Band gap, effective electron mass and mean nearest-neighbour distance of crystals that contain aluminium

Here we compare 9 crystals that contain aluminium by their band gap, effective electron mass and mean nearest-neighbour distance. Every value comes from a PBEsol calculation in ABINIT.

| crystal | structure | band gap (eV) | electron mass (mₑ) | mean nearest-neighbour distance (Å) |
|---|---|---|---|---|
| AlBN2 | Pmc2_1 | 4.0 | 0.69 | 1.66 |
| YAlO3 | cubic perovskite | 2.8 | 0.45 | 1.99 |
| Al4SbAs3 | P-43m | 0.6 | 0.15 | 2.50 |
| ScAlN2 | P-4m2 | 2.1 | 0.62 | 1.97 |
| AlAs | zinc blende | 1.3 | 0.31 | 2.46 |
| Al4AsP3 | P-43m | 1.2 | 0.29 | 2.38 |
| LaLuAl2O6 | Imm2 | 4.4 | 0.87 | 1.97 |
| ScAl2InN4 | Pm | 2.2 | 0.26 | 1.94 |
| Y2AlGaO6 | R3 | 5.0 | 0.61 | 1.97 |

The band gap ranges from 0.6 eV for Al4SbAs3 up to 5.0 eV for Y2AlGaO6. Crystals with a larger effective electron mass mostly have a larger band gap as well. The trend does not hold for AlBN2 and Y2AlGaO6. The effective electron mass of AlBN2 (0.69 mₑ) exceeds that of Y2AlGaO6 (0.61 mₑ), while the band gap of AlBN2 (4.0 eV) is smaller than the 5.0 eV of Y2AlGaO6. Compare ScAlN2 and Y2AlGaO6: almost equal in effective electron mass (0.62 mₑ and 0.61 mₑ), they part ways in band gap (2.1 eV and 5.0 eV).